# Computed values of volume per atom and density for crystals of three elements

Listed here are the volume per atom and density of 10 crystals of three elements, each value calculated with PET-OMat-S+D3(BJ) in UPET 0.3.1.

<table>
<tr><th>crystal</th><th>structure</th><th>volume per atom (Å³)</th><th>density (g/cm³)</th></tr>
<tr><td>Li3VO4</td><td>Pmn2_1</td><td>10.5</td><td>2.7</td></tr>
<tr><td>AlGa2N3</td><td>R3</td><td>11.1</td><td>5.2</td></tr>
<tr><td>Sc3InN4</td><td>C2/m</td><td>11.6</td><td>5.5</td></tr>
<tr><td>GaIn3O6</td><td>R3</td><td>12.2</td><td>7.0</td></tr>
<tr><td>Ga2InN3</td><td>C222</td><td>12.8</td><td>6.4</td></tr>
<tr><td>TiFe2Sn</td><td>Heusler</td><td>13.3</td><td>8.7</td></tr>
<tr><td>Zn3Cd2S5</td><td>R3m</td><td>21.6</td><td>4.5</td></tr>
<tr><td>Pd3P2S8</td><td>P-3m1</td><td>21.6</td><td>3.8</td></tr>
<tr><td>LaSBr</td><td>P4/nmm</td><td>25.3</td><td>5.5</td></tr>
<tr><td>Cd3HgTe4</td><td>P-43m</td><td>34.9</td><td>6.2</td></tr>
</table>

In this table the highest density belongs to TiFe2Sn, with 8.7 g/cm³, and the lowest density to Li3VO4, with 2.7 g/cm³. The density and the volume per atom do not appear to be related in any clear way here. For reference, density equals mean atomic mass divided by volume per atom. If the mass is given in u and the volume in Å³, a factor of 1.6605 converts the result to g/cm³.